Results for tungsten vacancies in crystals that contain nitrogen: maximum shift of a host atom, outward shift of the neighbours and defect formation energy

This table gives calculated values, not measured ones: the maximum shift of a host atom, outward shift of the neighbours and defect formation energy of 11 tungsten vacancies in crystals that contain nitrogen, obtained with PET-OMat-S in UPET 0.3.1.

```
crystal,crystal structure,defect,max. shift of a host atom (Å),mean outward shift of neighbours (Å),defect formation energy (eV)
ZrWN2,P-6m2,"W vacancy, cell of 31 atoms",0.362,0.20,-1.28
CrW2MoN4,P-3m1,"W vacancy, cell of 31 atoms",0.228,0.03,0.45
WMoN2,P3m1,"W vacancy, cell of 35 atoms",0.173,0.07,2.05
TaW2Mo2N5,P3m1,"W vacancy (site 1 of 2), cell of 39 atoms",0.167,0.03,-1.25
W2MoN3,P-6m2,"W vacancy, cell of 23 atoms",0.141,0.04,-1.38
TaW2N3,P-62c,"W vacancy (site 1 of 2), cell of 35 atoms",0.129,0.08,-1.59
WMo3N4,P-3m1,"W vacancy, cell of 31 atoms",0.114,0.01,-0.67
NbW2CN2,C2,"W vacancy, cell of 23 atoms",0.111,0.10,1.13
Hf2Nb3WN6,P3m1,"W vacancy, cell of 47 atoms",0.101,0.08,-1.00
WN,wurtzite,"W vacancy, cell of 35 atoms",0.099,0.07,1.93
TaWN2,Pmm2,"W vacancy, cell of 31 atoms",0.098,0.08,-1.36
```

In this table, the defect formation energy and the outward shift of the neighbours show no clear relation. The W vacancy in TaW2N3 marks the lower end of the defect formation energy values with -1.59 eV, and the W vacancy in WMoN2 the upper end with 2.05 eV. The defect energies refer to neutral defects, with atoms exchanged with the pure elements.